Density of states near the Fermi level and maximum atomic spin moment of crystals of four elements

Each row of the table is one of 14 crystals of four elements. The columns give the density of states near the Fermi level and maximum atomic spin moment from LDA calculations. Quantum ESPRESSO was used for all of them. The atomic positions and cells had already been relaxed with PBEsol.

| crystal | structure | DOS within 0.2 eV of the Fermi level (states/eV per atom) | max. spin moment of an atom (μB) |
|---|---|---|---|
| Mn2NiPdSb2 | R3m | 0.256 | 3.60 |
| Sr2HfRuO6 | C2/m | 0.325 | 0.99 |
| Sr2CoWO6 | Fm-3m | 0.420 | 2.52 |
| La2AlFeO6 | Fm-3m | 0.446 | 0.81 |
| Al4Co2NiIr | P4/mmm | 0.575 | 0.10 |
| TiTa2CN2 | P-6m2 | 0.680 | 0.00 |
| LaCoAuGe2 | I-4m2 | 0.730 | 1.14 |
| FeCoNiPt | Pmmm | 0.800 | 2.82 |
| MnFeCoSn | F-43m | 0.871 | 2.74 |
| MnFe2Ni2Pt3 | Cmmm | 1.002 | 3.00 |
| TiSiSnC | Pmm2 | 1.025 | 0.00 |
| Fe3NiPtIr | P4mm | 1.226 | 2.88 |
| Ni2CuAgPd2 | Amm2 | 1.237 | 0.54 |
| MnCr2Ni2Pt3 | Cmmm | 1.562 | 1.85 |

Consider the 4 crystals that contain manganese. Their maximum atomic spin moment averages 2.80 μB. For all other crystals, the average is 1.18 μB. There is no clear tendency linking the maximum atomic spin moment to the density of states near the Fermi level here.